Calculated outward shift of the neighbours and defect formation energy of sulfur vacancies in crystals that contain sulfur

For this report, the outward shift of the neighbours and defect formation energy of 9 sulfur vacancies in crystals that contain sulfur were calculated with PET-MAD-S 1.6 using UPET 0.3.1, and the results are collected in the following table.

| crystal | crystal structure | defect | mean outward shift of neighbours (Å) | defect formation energy (eV) |
|---|---|---|---|---|
| LiZr4CuS8 | F-43m | S vacancy (next to 1 Cu and 3 Zr), cell of 27 atoms | 0.428 | 4.596 |
| HfTeS | – | S vacancy, sheet, cell of 35 atoms | 0.427 | 3.969 |
| NbSF2 | P4/mmm | S vacancy, cell of 31 atoms | 0.149 | 2.613 |
| Ni3S4 | Fd-3m | S vacancy, cell of 27 atoms | 0.136 | 1.850 |
| LiTa2S4 | – | S vacancy (6-fold site), sheet, cell of 27 atoms | 0.100 | 4.392 |
| Pb7TeSeS5 | R3m | S vacancy (site 2 of 5), cell of 41 atoms | -0.020 | 2.550 |
| NiS | P4_2/mmc | S vacancy, cell of 31 atoms | -0.022 | 3.646 |
| Ta4SeS3N4 | I4mm | S vacancy (next to 4 N, 2 S, 2 Se and 5 Ta), cell of 23 atoms | -0.065 | 0.667 |
| KInP2S7 | C2 | S vacancy (site 2 of 4), cell of 32 atoms | -0.309 | 1.253 |

At 4.596 eV, the defect formation energy of the S vacancy in LiZr4CuS8 is the highest in the table, whereas the S vacancy in Ta4SeS3N4 has the lowest defect formation energy, with 0.667 eV. There is a tendency in the table for a higher defect formation energy to go together with a larger outward shift of the neighbours, even if not every crystal fits it. Not all crystals fit this pattern, as the case of the S vacancy in NiS and the S vacancy in Ni3S4 shows: the defect formation energy of the S vacancy in NiS is higher (3.646 eV against 1.850 eV), while its outward shift of the neighbours is smaller (-0.022 Å against 0.136 Å).

Only neutral defects are considered, and their energies are relative to the pure elements with which atoms are exchanged.